## Crystals that contain yttrium: band gaps

The band gaps given here for 10 crystals that contain yttrium were obtained by calculation, using TPSS as implemented in VASP 6.6.1. Before these calculations, all structures were relaxed with a different method, PBE. The mean atomic mass in the table is not a result of the calculations. It follows directly from the chemical formula.

| crystal | mean atomic mass (u) | band gap (eV) |
|---|---|---|
| LuYAl2O6 (P-3m1) | 41.38 | 3.6 |
| YScAl2N4 (Cmmm) | 30.48 | 0.9 |
| LaYNi2O6 (P4/mmm) | 44.12 | 0.0 |
| Y2ZnO4 (R3m) | 43.88 | 2.4 |
| Y3Sc2In3N8 (Pm) | 50.82 | 1.2 |
| LaYAl2O6 (R32) | 37.78 | 4.7 |
| Y2AlFeO6 (Fm-3m) | 35.66 | 0.0 |
| Y2SiGeO7 (Pm) | 35.50 | 4.4 |
| YGa2B3N6 (P3m1) | 28.74 | 0.9 |
| YAl3N4 (Cmmm) | 28.23 | 1.7 |

In this table, the band gap and the mean atomic mass show no clear relation to each other.